**Crystals that contain oxygen: band gap and mean nearest-neighbour distance**

The entries in the table are the band gap and mean nearest-neighbour distance of 6 crystals that contain oxygen, computed with PBEsol+D4 in the unnamed plane-wave code. No calculation enters the mean atomic mass. It follows from the formula of each crystal.

\begin{tabular}{lrrr}
\hline
crystal & band gap (eV) & mean nearest-neighbour distance (Å) & mean atomic mass (u) \\
\hline
Zn3In2O6 (P3m1) & 0.5 & 1.991 & 47.43 \\
KNa2CuO2 (I4mm) & 1.6 & 2.100 & 30.10 \\
KNa2LiO2 (I4mm) & 1.8 & 2.114 & 20.67 \\
KNa2AuO2 (I4mm) & 2.0 & 2.185 & 52.34 \\
KNa2AgO2 (I4mm) & 1.8 & 2.188 & 37.49 \\
CaO (rock salt) & 3.5 & 2.375 & 28.04 \\
\hline
\end{tabular}

On the whole, the band gap is larger where the mean nearest-neighbour distance is larger. An exception is found in KNa2AgO2 and KNa2AuO2, where the crystal with the larger mean nearest-neighbour distance, KNa2AgO2 (2.188 Å against 2.185 Å), has the smaller band gap, 1.8 eV against 2.0 eV. Only one element differs between the members of the series KNa2CuO2 1.6 eV, KNa2AgO2 1.8 eV, KNa2AuO2 2.0 eV, moving down a group, and the band gap increases throughout. The largest band gap in the table belongs to CaO (3.5 eV), the smallest to Zn3In2O6 (0.5 eV).

As is usual for PBEsol+D4, the calculated band gaps here are likely to be smaller than the measured ones.